The table lists minimum optical phonon frequency, mean nearest-neighbour distance and maximum zone-centre phonon frequency without LO shift for 8 crystals of space group P2/m. All values were calculated with PBEsol in VASP 6.6.1.

```json
[
  {"crystal": "CoNiSe4", "min. optical phonon at Γ (cm⁻¹)": 94.0, "mean nearest-neighbour distance (Å)": 2.3687, "max. phonon at Γ, no LO shift (cm⁻¹)": 245},
  {"crystal": "WMo3", "min. optical phonon at Γ (cm⁻¹)": 144.1, "mean nearest-neighbour distance (Å)": 2.7132, "max. phonon at Γ, no LO shift (cm⁻¹)": 265},
  {"crystal": "AuBiTe4", "min. optical phonon at Γ (cm⁻¹)": 33.2, "mean nearest-neighbour distance (Å)": 2.8296, "max. phonon at Γ, no LO shift (cm⁻¹)": 162},
  {"crystal": "ScIn3Cu4O8", "min. optical phonon at Γ (cm⁻¹)": 30.8, "mean nearest-neighbour distance (Å)": 1.9069, "max. phonon at Γ, no LO shift (cm⁻¹)": 719},
  {"crystal": "Nb2O5", "min. optical phonon at Γ (cm⁻¹)": -191.9, "mean nearest-neighbour distance (Å)": 1.9193, "max. phonon at Γ, no LO shift (cm⁻¹)": 807},
  {"crystal": "Mg4HfSnO8", "min. optical phonon at Γ (cm⁻¹)": 96.4, "mean nearest-neighbour distance (Å)": 2.0348, "max. phonon at Γ, no LO shift (cm⁻¹)": 715},
  {"crystal": "MnFeCo2", "min. optical phonon at Γ (cm⁻¹)": 162.2, "mean nearest-neighbour distance (Å)": 2.4090, "max. phonon at Γ, no LO shift (cm⁻¹)": 314},
  {"crystal": "NbVMo2", "min. optical phonon at Γ (cm⁻¹)": 188.4, "mean nearest-neighbour distance (Å)": 2.6693, "max. phonon at Γ, no LO shift (cm⁻¹)": 276}
]
```

Of the crystals in the table, AuBiTe4 has the largest mean nearest-neighbour distance, at 2.8296 Å. The smallest mean nearest-neighbour distance belongs to ScIn3Cu4O8, at 1.9069 Å. In most pairs of crystals, the one with the larger mean nearest-neighbour distance has the lower maximum zone-centre phonon frequency without LO shift. One exception is NbVMo2. Its mean nearest-neighbour distance of 2.6693 Å exceeds the 2.3687 Å of CoNiSe4. Its maximum zone-centre phonon frequency without LO shift, 276 cm⁻¹, is nevertheless higher than the 245 cm⁻¹ of CoNiSe4.

Imaginary phonon frequencies are listed here as negative numbers. Where one appears, the structure is not stable in this form.